Below are density, band gap and volume per atom of 8 crystals of space group Cm that contain tellurium, calculated with PBE using VASP. Mean atomic mass comes straight from the formula, not from the calculations.

| crystal | mean atomic mass (u) | density (g/cm³) | band gap (eV) | volume per atom (Å³) |
|---|---|---|---|---|
| Bi2TeC | 139.39 | 9.00 | 0.0 | 25.7 |
| Hg6TeSe3S2 | 136.01 | 7.28 | 0.0 | 31.0 |
| SnPbTeSe | 133.12 | 7.02 | 0.3 | 31.5 |
| TiMoSnTe6 | 114.24 | 6.55 | 0.0 | 29.0 |
| Cd2FeAgTe4 | 112.37 | 5.67 | 0.0 | 32.9 |
| Ge2Sb2Te4Se | 108.68 | 5.74 | 0.2 | 31.4 |
| MgCdTe2 | 97.98 | 4.60 | 1.4 | 35.4 |
| Zn3BeTe4 | 89.44 | 5.36 | 1.6 | 27.7 |

Crystals with a higher mean atomic mass mostly have a smaller band gap. An exception: SnPbTeSe has a higher mean atomic mass than Cd2FeAgTe4 (133.12 u, 112.37 u), and still its band gap is larger (0.3 eV, 0.0 eV).